Crystals of space group R-3m that contain bromine and their minimum direct gaps

We have now calculated the minimum direct gaps for 11 crystals of space group R-3m that contain bromine, using HSE06@PBE in GPAW, and the results are collected in the table. Before these calculations, we relaxed all structures with PBEsol. The mean atomic mass is not a calculated result. It follows directly from the formula.

```
crystal       mean atomic mass (u)  minimum direct gap (eV)
NaBrF2                       35.22                     4.75
Ca2PBr                       47.76                     2.72
Ba2BrN                       92.14                     2.02
Cs4GeSnBr12                  93.43                     2.02
Na2BrF                       36.22                     4.23
K2BrCl                       48.39                     5.81
Cs2Pb2Br3Cl3                102.63                     2.25
Tl2BrCl                     131.03                     2.64
Sr2BrN                       67.29                     3.06
Ca2AsBr                      58.75                     2.26
Sr2BBrN2                     48.99                     4.06
```

Where the mean atomic mass is higher, the minimum direct gap is usually smaller. A case that breaks the pattern is Tl2BrCl next to Ba2BrN. Its mean atomic mass is higher, 131.03 u compared with 92.14 u, and still its minimum direct gap is larger, 2.64 eV compared with 2.02 eV. Ca2PBr and K2BrCl have almost the same mean atomic mass (47.76 u and 48.39 u), but their minimum direct gap differs clearly, 2.72 eV against 5.81 eV.